**Calculated density and mean nearest-neighbour distance for crystals of space group P4/mmm that contain oxygen**

I ran MACE-MPA-0 calculations in MACE for 9 crystals of space group P4/mmm that contain oxygen, and the table collects their density and mean nearest-neighbour distance. The mean atomic mass column comes from the chemical formula alone.

```
crystal	mean atomic mass (u)	density (g/cm³)	mean nearest-neighbour distance (Å)
SrCaMn2O6	33.36	4.90	2.07
Sr2NbFeO6	42.00	5.28	2.14
LaYV2O6	42.57	5.83	2.12
La2YSc3O9	43.04	5.36	2.19
BaCa2Ru3O9	44.31	5.85	2.13
BaFeSn2O6	52.66	6.32	2.20
LuMgNO	57.32	8.05	2.22
SrTa2SnO6	66.42	8.23	2.19
Ba2CuTeO2	82.97	6.18	2.55
```

On the whole, mean atomic mass rises with mean nearest-neighbour distance in this table, with some exceptions. BaFeSn2O6 does not fit the trend. Compared with SrTa2SnO6, its mean nearest-neighbour distance is larger (2.20 Å against 2.19 Å), while its mean atomic mass is lower (52.66 u against 66.42 u). Mean nearest-neighbour distance ranges from 2.07 Å for SrCaMn2O6 up to 2.55 Å for Ba2CuTeO2.